The table below lists the gap between filled and empty levels and defect formation energy of 14 point defects in crystals that contain tin, calculated with PBE in Quantum ESPRESSO.

| crystal | crystal structure | defect | gap between filled and empty levels (eV) | defect formation energy (eV) |
|---|---|---|---|---|
| Si11Ge2Sn3 | R3m | Sn-on-Si antisite (site 11 of 11), cell of 48 atoms | 0.000 | 0.021 |
| Si6SnC | P-42m | C vacancy, cell of 31 atoms | 0.000 | 0.496 |
| SnSe2 | – | Sn vacancy, sheet, cell of 35 atoms | 0.000 | 4.796 |
| ZrTiPt2Sn2 | R3m | Pt-on-Zr antisite, cell of 24 atoms | 0.000 | 3.841 |
| Cu2ZnSnSe4 | I-42m | Cu vacancy, cell of 31 atoms | 0.000 | 0.437 |
| SrCa3Hg2Sn2 | P-4m2 | Ca-on-Hg antisite, cell of 32 atoms | 0.000 | 0.888 |
| MgSnN2 | P3m1 | Mg vacancy, −2% biaxial strain in the (0001) plane, cell of 35 atoms | 0.000 | 6.101 |
| MgCu2SnTe4 | I-4 | Cu vacancy (site 2 of 2), cell of 31 atoms | 0.000 | 0.399 |
| HfSn3O8 | Pmmm | Sn vacancy (site 3 of 3), cell of 23 atoms | 0.000 | 11.524 |
| Sn3N4 | P6_3/m | O interstitial, cell of 29 atoms | 0.161 | 0.341 |
| SnPb2SeS2 | P3m1 | S-on-Pb antisite (next to 3 S and 3 Se), cell of 24 atoms | 0.291 | 2.253 |
| Si5SnC6 | P3m1 | Si-on-C antisite (site 5 of 6), cell of 36 atoms | 0.806 | 2.225 |
| ZnSnO3 | R-3 | O interstitial, cell of 41 atoms | 0.918 | 2.207 |
| Zn2GeSnO6 | R3 | O interstitial, cell of 41 atoms | 0.944 | 2.476 |

The defect formation energy ranges from 0.021 eV for the Sn-on-Si antisite in Si11Ge2Sn3 to 11.524 eV for the Sn vacancy in HfSn3O8. Comparing the gap between filled and empty levels with the defect formation energy, there is no clear relation between them for this set of crystals. These are neutral defects, and the energies count atoms as exchanged with the pure elements.